Calculated ionisation energy, mean nearest-neighbour distance, electron affinity and band gap of sheets that contain zinc

Here we give the ionisation energy, mean nearest-neighbour distance, electron affinity and band gap of 7 sheets that contain zinc. The values come from LDA calculations in CP2K.

| crystal | ionisation energy (eV) | mean nearest-neighbour distance (Å) | electron affinity (eV) | band gap (eV) |
|---|---|---|---|---|
| ZnHgI4 | 6.1 | 2.8417 | 4.987 | 1.075 |
| ZnHgBr4 | 6.9 | 2.6255 | 4.784 | 2.096 |
| ZnCdBr4 | 7.3 | 2.6225 | 3.860 | 3.404 |
| ZnCdBr2Cl2 | 7.4 | 2.5196 | 3.883 | 3.505 |
| ZnHgCl4 | 7.4 | 2.4680 | 4.849 | 2.601 |
| MgZnCl4 | 8.1 | 2.4402 | 3.397 | 4.738 |
| Mg2ZnCl6 | 8.4 | 2.4457 | 3.159 | 5.200 |

Mg2ZnCl6 has the largest band gap in the table, 5.200 eV. ZnHgI4 has the smallest, 1.075 eV. In most cases, a crystal with a larger band gap also has a higher ionisation energy. This is a tendency, not a law. Compare ZnCdBr4 and ZnHgCl4: band gap 3.404 eV and 2.601 eV, ionisation energy 7.3 eV and 7.4 eV. Here the crystal with the larger band gap has the lower ionisation energy, against the trend. The mean band gap is 1.924 eV for the 3 crystals that contain mercury, and 4.212 eV for the rest.